This table gathers calculated values of surface energy, ionisation energy, electron affinity and minimum direct gap for 9 films that contain lutetium. The calculations used PBEsol and were run in VASP 6.6.1.

\begin{tabular}{lrrrrrr}
\hline
crystal & crystal structure & film & surface energy (J/m²) & ionisation energy (eV) & electron affinity (eV) & minimum direct gap (eV) \\
\hline
LuOF(0001) & R-3m & 12.4 Å & 1.15 & 6.53 & 2.086 & 4.76 \\
LuF3(0001) & P-3c1 & 6.8 Å & 0.61 & 8.89 & 2.099 & 6.86 \\
CsLuS2(11-20) & P6\_3/mmc & 3.9 Å & 0.40 & 5.11 & 2.158 & 2.95 \\
Lu2Si2O7(110) & C2/m & 15.9 Å & 1.08 & 6.65 & 2.587 & 4.06 \\
LuCuIN(11-20) & P3m1 & 7.4 Å & 0.70 & 4.03 & 2.624 & 1.62 \\
NaLuS2(11-20) & R-3m & 3.9 Å & 0.72 & 5.77 & 2.743 & 3.03 \\
LuCuS2(11-20) & P3m1 & 7.6 Å & 0.78 & 4.72 & 3.050 & 1.79 \\
LuTaO4(010) & P2/c & 16.2 Å & 0.73 & 7.71 & 3.683 & 4.14 \\
LuVO4(001) & I4\_1/a & 5.5 Å & 0.74 & 7.43 & 4.475 & 2.95 \\
\hline
\end{tabular}

Crystals with a higher ionisation energy tend to have a larger minimum direct gap as well. For LuVO4(001) and LuOF(0001) the pattern is reversed: LuVO4(001) leads in ionisation energy (7.43 eV against 6.53 eV), yet its minimum direct gap is smaller (2.95 eV against 4.76 eV). The mean minimum direct gap comes to 2.59 eV across the 3 crystals that contain sulfur, and to 4.06 eV across the others. In this set, the minimum direct gap spans 1.62 eV (LuCuIN(11-20)) to 6.86 eV (LuF3(0001)).